## Results for cobalt-doped crystals that contain tin: change in volume per atom, substitution energy and distance to the site's neighbours

For 7 cobalt-doped crystals that contain tin we compute the change in volume per atom, substitution energy and distance to the site's neighbours with PBEsol in the unnamed plane-wave code. The table gives the values.

```
crystal      crystal structure                      defect  change in volume (%)  substitution energy (eV)  mean distance to neighbours (Å)
Ir5Sn7                    I4mm  Co-doped, cell of 36 atoms                 −0.99                       0.4                            2.683
Cu5AgSn2                  Amm2  Co-doped, cell of 32 atoms                 −0.68                       0.4                            2.715
Ni2CuAu3Sn2               Amm2  Co-doped, cell of 32 atoms                 −0.49                       0.6                            2.639
IrSn2                 fluorite  Co-doped, cell of 24 atoms                 −1.35                       0.6                            2.673
Cu2ZnSnS4                  I-4  Co-doped, cell of 32 atoms                 −0.99                       1.2                            2.224
Si13Sn                      R3  Co-doped, cell of 28 atoms                 −1.71                       1.5                            2.258
Sn                     diamond  Co-doped, cell of 32 atoms                 −2.70                       1.9                            2.450
```

The substitution energy and the distance to the site's neighbours tend to run in opposite directions: where the substitution energy is higher, the distance to the site's neighbours is usually smaller. A comparison of Co-doped Sn and Co-doped Cu2ZnSnS4 runs against this tendency. Co-doped Sn has the higher substitution energy of the two (1.9 eV against 1.2 eV), while its distance to the site's neighbours (2.450 Å) is larger than that of Co-doped Cu2ZnSnS4 (2.224 Å). Co-doped Cu5AgSn2 has the largest distance to the site's neighbours in the table (2.715 Å), and Co-doped Cu2ZnSnS4 has the smallest distance to the site's neighbours (2.224 Å). The defect energies refer to neutral defects, with atoms exchanged with the pure elements.